# The surface energy and mean nearest-neighbour distance of films that contain oxygen from calculation

The following table gives 10 films that contain oxygen together with their surface energy and mean nearest-neighbour distance, as obtained from PET-OMAD-S calculations run in UPET.

| crystal | crystal structure | film | surface energy (J/m²) | mean nearest-neighbour distance (Å) |
|---|---|---|---|---|
| SnSiO4(100) | I-4 | 5.3 Å | 0.576 | 1.7052 |
| Ga2SiGeO7(010) | Cm | 8.1 Å | 1.288 | 1.7358 |
| VO2(100) | P4_2/mnm | 4.5 Å | 0.874 | 1.7814 |
| WO3(100) | P4/ncc | 10.7 Å | 0.884 | 1.7924 |
| TiO2(010) | P2_1/c | 7.3 Å | 1.925 | 1.8325 |
| Li2WGeO6(11-20) | R-3 | 7.6 Å | 1.170 | 1.8374 |
| LiTaO3(11-20) | R3c | 7.7 Å | 1.450 | 1.9008 |
| MgO(10-10) | wurtzite | 8.6 Å | 1.399 | 1.9232 |
| YAlO3(11-20) | R-3c | 7.9 Å | 1.379 | 1.9306 |
| Mg2ZnO3(001) | Immm | 9.1 Å | 2.178 | 2.0394 |

Mg2ZnO3(001) stands out with the largest mean nearest-neighbour distance in the table (2.0394 Å), while the smallest mean nearest-neighbour distance belongs to SnSiO4(100) (1.7052 Å). As a rule, though not without exceptions, the crystals whose mean nearest-neighbour distance is larger also have a higher surface energy. Look at YAlO3(11-20) and TiO2(010) to see that the rule is not strict: YAlO3(11-20) has a larger mean nearest-neighbour distance (1.9306 Å against 1.8325 Å), but a lower surface energy (1.379 J/m² against 1.925 J/m²). Although the mean nearest-neighbour distance is almost equal for TiO2(010) (1.8325 Å) and Li2WGeO6(11-20) (1.8374 Å), their surface energy differs clearly, 1.925 J/m² against 1.170 J/m².